Net spin moment per atom and degree of spin polarisation near the Fermi level of crystals that contain silicon

Below are the net spin moment per atom and degree of spin polarisation near the Fermi level of 9 crystals that contain silicon. All values were calculated with r2SCAN, using VASP. The geometries come from an earlier relaxation with PBEsol.

| crystal | structure | net moment per atom (μB) | degree of spin polarisation (%) |
|---|---|---|---|
| LaGdSi4 | I-4m2 | 1.17 | 1.8 |
| Co5Si3Ge2 | P4/mmm | 0.39 | 12.8 |
| CoRuSi2 | P2_1 | 0.25 | 25.5 |
| LaMnRuSi2 | I-4m2 | 0.53 | 28.1 |
| CoNi2Ir3Si3 | I-4m2 | 0.32 | 30.4 |
| CoPtSi | Pm | 0.32 | 50.1 |
| TaCo6SiGe | P-6 | 0.55 | 60.9 |
| CeAlSi | I4_1md | 0.34 | 66.4 |
| ZnCrSi | C2 | 0.67 | 76.8 |

For these crystals, the degree of spin polarisation near the Fermi level gives no clear indication of the net spin moment per atom.